The table lists the calculated band gap, effective electron mass and mean nearest-neighbour distance of 9 crystals that contain silicon. All values were obtained with revPBE+D3(BJ) in CP2K 2026.2.

| crystal | structure | band gap (eV) | electron mass (mₑ) | mean nearest-neighbour distance (Å) |
|---|---|---|---|---|
| Si2SnO6 | C2 | 3.41 | 0.58 | 1.664 |
| Si2N2O | Cmc2_1 | 5.50 | 0.47 | 1.667 |
| MgSiO3 | C2/m | 4.64 | 0.43 | 1.706 |
| SnSiO4 | P2 | 2.62 | 0.49 | 1.721 |
| SiO2 | rutile | 5.36 | 0.49 | 1.765 |
| ZnSiN2 | P3m1 | 0.86 | 0.25 | 1.772 |
| Si2PbN4 | Cc | 1.02 | 0.26 | 1.777 |
| Si2GeSnO8 | Pmmm | 2.06 | 0.28 | 1.829 |
| SiGeSn2O8 | P2/m | 1.10 | 0.20 | 1.893 |

The effective electron mass and the band gap tend to rise together: where the effective electron mass is larger, the band gap is mostly larger as well. Si2SnO6 and Si2N2O depart from this tendency. The effective electron mass of Si2SnO6 is larger (0.58 mₑ against 0.47 mₑ), but its band gap is smaller (3.41 eV against 5.50 eV).

With revPBE+D3(BJ), calculated band gaps tend to fall short of measured ones.